**Magnesium vacancies, maximum shift of a host atom, outward shift of the neighbours and maximum gap near the Fermi level**

Calculated with LDA in SIESTA 5.4.2, the maximum shift of a host atom, outward shift of the neighbours and maximum gap near the Fermi level of 6 magnesium vacancies are listed here.

```
crystal   crystal structure                                                               defect  max. shift of a host atom (Å)  mean outward shift of neighbours (Å)  max. gap near the Fermi level (eV)
CaMg3H8                Immm                           Mg vacancy (site 2 of 2), cell of 23 atoms                            0.8                                −0.171                               1.384
MgZnO2                   Cm                           Mg vacancy (site 1 of 3), cell of 23 atoms                            0.6                                 0.224                               1.922
MgZnF4                 Cmmm  Mg vacancy, −2% biaxial strain in the (001) plane, cell of 23 atoms                            0.1                                 0.108                               5.397
Mg8SiGe3              Pm-3m                                         Mg vacancy, cell of 23 atoms                            0.1                                 0.034                               0.313
KMgF3      cubic perovskite                                         Mg vacancy, cell of 39 atoms                            0.1                                 0.046                               7.286
MgSe              rock salt                                         Mg vacancy, cell of 31 atoms                            0.1                                 0.043                               1.694
```

- The maximum gap near the Fermi level is largest for the Mg vacancy in KMgF3 and smallest for the Mg vacancy in Mg8SiGe3.
- A larger outward shift of the neighbours tends to go with a larger maximum gap near the Fermi level, though not without exceptions.
- The Mg vacancy in MgZnO2 and the Mg vacancy in KMgF3 go against this tendency. The outward shift of the neighbours of the Mg vacancy in MgZnO2 is 0.224 Å and that of the Mg vacancy in KMgF3 is 0.046 Å, but the maximum gap near the Fermi level of the Mg vacancy in MgZnO2, 1.922 eV, is smaller than that of the Mg vacancy in KMgF3, 7.286 eV.